The volume per atom, density and formation energy shown below were not measured but calculated, with PBE in GPAW 26.7.0, for 10 crystals of space group P2_13. The mean atomic mass is listed only for comparison, since it can be found from the formula without any calculation.

```json
[
  {"crystal": "IrSi", "mean atomic mass (u)": 110.2, "volume per atom (Å³)": 13.6, "density (g/cm³)": 13.5, "formation energy (eV/atom)": -0.5560},
  {"crystal": "OsSi", "mean atomic mass (u)": 109.2, "volume per atom (Å³)": 13.7, "density (g/cm³)": 13.2, "formation energy (eV/atom)": -0.3317},
  {"crystal": "AlPt", "mean atomic mass (u)": 111.0, "volume per atom (Å³)": 14.9, "density (g/cm³)": 12.4, "formation energy (eV/atom)": -1.0176},
  {"crystal": "BaPtAs", "mean atomic mass (u)": 135.8, "volume per atom (Å³)": 26.5, "density (g/cm³)": 8.5, "formation energy (eV/atom)": -0.9820},
  {"crystal": "BaPtGe", "mean atomic mass (u)": 135.0, "volume per atom (Å³)": 26.8, "density (g/cm³)": 8.4, "formation energy (eV/atom)": -0.8884},
  {"crystal": "FeGe", "mean atomic mass (u)": 64.2, "volume per atom (Å³)": 12.7, "density (g/cm³)": 8.4, "formation energy (eV/atom)": -0.0936},
  {"crystal": "MnGe", "mean atomic mass (u)": 63.8, "volume per atom (Å³)": 13.5, "density (g/cm³)": 7.9, "formation energy (eV/atom)": -0.1207},
  {"crystal": "PdSi", "mean atomic mass (u)": 67.3, "volume per atom (Å³)": 14.6, "density (g/cm³)": 7.6, "formation energy (eV/atom)": -0.3564},
  {"crystal": "CoSi", "mean atomic mass (u)": 43.5, "volume per atom (Å³)": 10.9, "density (g/cm³)": 6.6, "formation energy (eV/atom)": -0.5899},
  {"crystal": "AlCo", "mean atomic mass (u)": 43.0, "volume per atom (Å³)": 12.2, "density (g/cm³)": 5.9, "formation energy (eV/atom)": -0.4213}
]
```

If we sort the table by volume per atom, BaPtGe comes out on top with 26.8 Å³, and CoSi sits at the bottom with 10.9 Å³. There is a clear trend between the mean atomic mass and the volume per atom. On the whole, the crystals with a higher mean atomic mass also show a larger volume per atom. Not every pair follows the trend, however. IrSi has a higher mean atomic mass than PdSi, with 110.2 u compared with 67.3 u, but its volume per atom of 13.6 Å³ is smaller than the 14.6 Å³ of PdSi. Among the crystals listed, 3 contain platinum. Their volume per atom averages 22.7 Å³, compared with 13.0 Å³ for the others.